# Bulk modulus, shear modulus, formation energy and minimum optical phonon frequency for a set of crystals of three elements

Please find below the bulk modulus, shear modulus, formation energy and minimum optical phonon frequency of 8 crystals of three elements, which I calculated with MACE-MPA-0+D3(BJ) in MACE.

```
crystal          bulk modulus (GPa)  shear modulus (GPa)  formation energy (eV/atom)  min. optical phonon at Γ (cm⁻¹)
MgSn3O4 (Amm2)                   43                18.19                       -1.71                             54.6
La4Te3N2 (Pnnm)                  49                21.90                       -1.62                             20.5
ZnSn7O8 (I4mm)                   56                19.35                       -1.46                             24.0
W3Se2S4 (Cm)                     61                41.57                       -0.82                             82.3
Al2In3As5 (Cm)                   66                24.73                       -0.26                             49.3
YTaO4 (P2_1)                    157                79.64                       -3.41                             99.5
ScTaO4 (Cmmm)                   198                89.00                       -3.37                             46.5
ScAl5N6 (R32)                   212               107.08                       -1.49                            132.2
```

There is a general tendency for the bulk modulus to be higher where the shear modulus is higher. This does not hold for La4Te3N2 and ZnSn7O8. The shear modulus of La4Te3N2 is higher, at 21.90 GPa against 19.35 GPa, but its bulk modulus is lower, at 49 GPa against 56 GPa.